For 12 crystals of space group P4/mmm, the density and volume per atom were calculated with PBE in VASP and collected in the table below. No calculation was needed for the mean atomic mass, which followed from the formula.

<table>
<tr><th>crystal</th><th>density (g/cm³)</th><th>volume per atom (Å³)</th><th>mean atomic mass (u)</th></tr>
<tr><td>GeSnTe2</td><td>6.16</td><td>30.11</td><td>111.63</td></tr>
<tr><td>TiMoTe3</td><td>6.43</td><td>27.21</td><td>105.32</td></tr>
<tr><td>Cu2W</td><td>11.88</td><td>14.49</td><td>103.64</td></tr>
<tr><td>Ti2TaSi3</td><td>3.70</td><td>27.01</td><td>60.16</td></tr>
<tr><td>Ga2SnO2</td><td>6.15</td><td>15.66</td><td>58.03</td></tr>
<tr><td>RbYSi2</td><td>3.37</td><td>28.42</td><td>57.64</td></tr>
<tr><td>InAsS4</td><td>2.42</td><td>36.36</td><td>53.00</td></tr>
<tr><td>TiMoSi6</td><td>4.58</td><td>14.15</td><td>39.04</td></tr>
<tr><td>Al4BSbP2</td><td>3.56</td><td>17.62</td><td>37.81</td></tr>
<tr><td>CdC3</td><td>5.56</td><td>11.09</td><td>37.11</td></tr>
<tr><td>MgSi</td><td>2.51</td><td>17.36</td><td>26.20</td></tr>
<tr><td>Li3Sc</td><td>1.28</td><td>21.38</td><td>16.44</td></tr>
</table>

In most pairs of crystals, the one with the higher density also had the higher mean atomic mass. Not every pair followed it. CdC3 had a higher density than RbYSi2 (5.56 g/cm³ against 3.37 g/cm³), but a mean atomic mass of 37.11 u, which was lower than the 57.64 u of RbYSi2. The lower density of RbYSi2 comes entirely from the space its atoms occupy. Its volume per atom is 28.42 Å³, compared with 11.09 Å³ for CdC3, and this more than offsets its heavier atoms. The highest density in the table belonged to Cu2W (11.88 g/cm³), the lowest to Li3Sc (1.28 g/cm³). Since PBE usually overestimates volumes slightly, the densities it gives are usually slightly too low.